**Calculated minimum direct gap and mean nearest-neighbour distance for films that contain phosphorus**

The numbers in this table are calculated, not measured: minimum direct gap and mean nearest-neighbour distance for 13 films that contain phosphorus, from PBEsol runs in VASP 6.6.1.

<table>
<tr><th>crystal</th><th>crystal structure</th><th>film</th><th>minimum direct gap (eV)</th><th>mean nearest-neighbour distance (Å)</th></tr>
<tr><td>AlB3P2N2(010)</td><td>Cm</td><td>4.6 Å</td><td>0.43</td><td>1.6527</td></tr>
<tr><td>Si2Ge2PN3O2(100)</td><td>–</td><td>10 Å, P at the surface</td><td>1.94</td><td>1.7365</td></tr>
<tr><td>BP(10-10)</td><td>wurtzite</td><td>16.5 Å</td><td>1.25</td><td>1.9251</td></tr>
<tr><td>AlB3As2P2(010)</td><td>Cm</td><td>3.4 Å</td><td>1.32</td><td>1.9561</td></tr>
<tr><td>OsP2(010)</td><td>Pnnm</td><td>17.7 Å</td><td>0.66</td><td>2.2585</td></tr>
<tr><td>Al2InAsP2(11-20)</td><td>P3m1</td><td>4.0 Å</td><td>2.06</td><td>2.3575</td></tr>
<tr><td>Ga5As4P(11-20)</td><td>R3m</td><td>6.0 Å</td><td>0.49</td><td>2.4126</td></tr>
<tr><td>Ga2In3P5(100)</td><td>I-4m2</td><td>8.0 Å</td><td>1.27</td><td>2.4302</td></tr>
<tr><td>GaIn2P3(11-20)</td><td>P3m1</td><td>6.1 Å</td><td>0.79</td><td>2.4310</td></tr>
<tr><td>AlInSbP(11-20)</td><td>R3m</td><td>8.5 Å</td><td>1.14</td><td>2.4698</td></tr>
<tr><td>AlIn2SbP2(100)</td><td>Imm2</td><td>8.4 Å</td><td>1.05</td><td>2.4926</td></tr>
<tr><td>SrCd2SbP(11-20)</td><td>P3m1</td><td>9.0 Å</td><td>0.51</td><td>2.7426</td></tr>
<tr><td>Ba2PCl(11-20)</td><td>R-3m</td><td>4.6 Å</td><td>1.36</td><td>2.9458</td></tr>
</table>

Sorting by minimum direct gap leaves the mean nearest-neighbour distance column without any clear trend. The minimum direct gap runs from 0.43 eV for AlB3P2N2(010) up to 2.06 eV for Al2InAsP2(11-20).